**Calculated change in volume per atom and distance to the site's neighbours of point defects in crystals that contain lead**

Below are the change in volume per atom and distance to the site's neighbours of 12 point defects in crystals that contain lead. None of these numbers comes from experiment. They were all calculated in UPET 0.3.1 at the PET-OMAD-S level.

| crystal | crystal structure | defect | change in volume (%) | mean distance to neighbours (Å) |
|---|---|---|---|---|
| SnPbSe2 | R-3m | Ag-doped, cell of 28 atoms | -2.63 | 2.91 |
| TaPbS2 | P6_3/mmc | 25% Ga | -2.35 | 2.66 |
| PbO2 | Pnma | Ga-doped, cell of 24 atoms | -2.24 | 2.16 |
| Pb3SeS2 | Cmmm | 8.33% In | -1.31 | 2.87 |
| Mg2Pb | antifluorite | 12.5% Al | -1.06 | 2.85 |
| NaPb3 | Cu3Au type | 4.17% In | -0.47 | 3.40 |
| Li3Pb | Fm-3m | In-doped, cell of 32 atoms | -0.34 | 2.89 |
| Pb6SeS5 | C2/m | 5.56% Bi | -0.27 | 2.86 |
| ScTaPb2O6 | Pmm2 | Bi-doped, cell of 40 atoms | -0.02 | 2.47 |
| Pb2SeS | R-3m | As-doped, cell of 28 atoms | 0.13 | 2.94 |
| Mg5Pb | P-62m | In-doped, cell of 36 atoms | 0.14 | 3.21 |
| Si4PbC5 | P3m1 | 5% B | 0.99 | 1.95 |

- Which crystal has the largest distance to the site's neighbours? It is NaPb3 with 4.17% In, at 3.40 Å. The smallest belongs to Si4PbC5 with 5% B, at 1.95 Å.
- In this table, knowing the distance to the site's neighbours of a crystal tells you little about its change in volume per atom. The two are not clearly linked.
- Ag-doped SnPbSe2 and Pb6SeS5 with 5.56% Bi have nearly equal distance to the site's neighbours, 2.91 Å and 2.86 Å. Yet for Ag-doped SnPbSe2 the change in volume per atom is -2.63 %, and for Pb6SeS5 with 5.56% Bi it is -0.27 %.